**Films with (100) faces: electron affinity and band gap**

The following table covers 8 films with (100) faces and gives their electron affinity and band gap as calculated with PBE+D3 in GPAW. A prior PBE relaxation fixes the structures used here.

```
crystal            crystal structure                    film  electron affinity (eV)  band gap (eV)
CdSnO3(100)                     C2/m                  17.4 Å                     6.1           0.77
Ga2O3(100)                      C2/m                  12.1 Å                     5.0           1.98
Ga4In2AsP4N(100)                   –   8 Å, N at the surface                     4.2           0.97
SiO2(100)                     rutile                   8.5 Å                     4.0           4.61
Ga4In2SbAsP4(100)                  –  8 Å, Sb at the surface                     3.8           1.16
BAsO4(100)                       I-4                   4.6 Å                     3.3           2.70
MgH2(100)                     rutile                  13.5 Å                     2.7           3.39
BeO(100)                    P4_2/mnm                   4.6 Å                     1.4           5.38
```

At 6.1 eV, the electron affinity of CdSnO3(100) is the largest in the set. BeO(100) has the smallest, 1.4 eV. The band gap and the electron affinity mostly move in opposite directions across the table. Compare SiO2(100) and BAsO4(100). The band gap of SiO2(100) is larger, 4.61 eV against 2.70 eV, yet its electron affinity of 4.0 eV is larger than the 3.3 eV of BAsO4(100).